**Films that contain oxygen and their computed minimum direct gap and mean nearest-neighbour distance**

For 13 films that contain oxygen I ran LDA calculations in VASP 6.6.1. The table shows the resulting minimum direct gap and mean nearest-neighbour distance.

| crystal | crystal structure | film | minimum direct gap (eV) | mean nearest-neighbour distance (Å) |
|---|---|---|---|---|
| Al3GaO6(0001) | – | 9 Å, Ga at the surface | 3.897 | 1.807 |
| HfO2(100) | P4_2/nmc | 3.5 Å | 3.843 | 1.964 |
| BaCO3(001) | Pnma | 13.3 Å | 3.693 | 1.562 |
| La2AlGaO6(11-20) | R-3 | 5.4 Å | 3.409 | 1.937 |
| KLiNb2O6(0001) | – | 9 Å, K at the surface | 3.366 | 1.957 |
| SnSiO4(100) | P-42_1m | 4.4 Å | 2.674 | 1.685 |
| Li3Zn2SbO6(010) | C2/m | 13.4 Å | 2.504 | 1.999 |
| Mg4CdO5(010) | Immm | 6.5 Å | 2.312 | 2.105 |
| TaNbO5(100) | Pmn2_1 | 9.5 Å | 2.088 | 1.886 |
| Mg2ZnO3(10-10) | P-3m1 | 5.1 Å | 1.925 | 1.883 |
| MgZn2O3(11-20) | P3m1 | 4.8 Å | 1.923 | 1.869 |
| TaAlO4(100) | I-4m2 | 5.7 Å | 1.897 | 1.837 |
| TaNO(001) | P2_1/c | 7.6 Å | 1.767 | 1.948 |

I get the largest minimum direct gap for Al3GaO6(0001), 3.897 eV, and the smallest minimum direct gap for TaNO(001), 1.767 eV. In this set, the mean nearest-neighbour distance and the minimum direct gap don't seem to be connected in any obvious way. The mean nearest-neighbour distance of La2AlGaO6(11-20) (1.937 Å) is very close to that of TaNO(001) (1.948 Å). Their minimum direct gap is not: I get 3.409 eV and 1.767 eV. Averaged over the 3 crystals that contain tantalum, the minimum direct gap is 1.917 eV. For the rest it is 2.955 eV.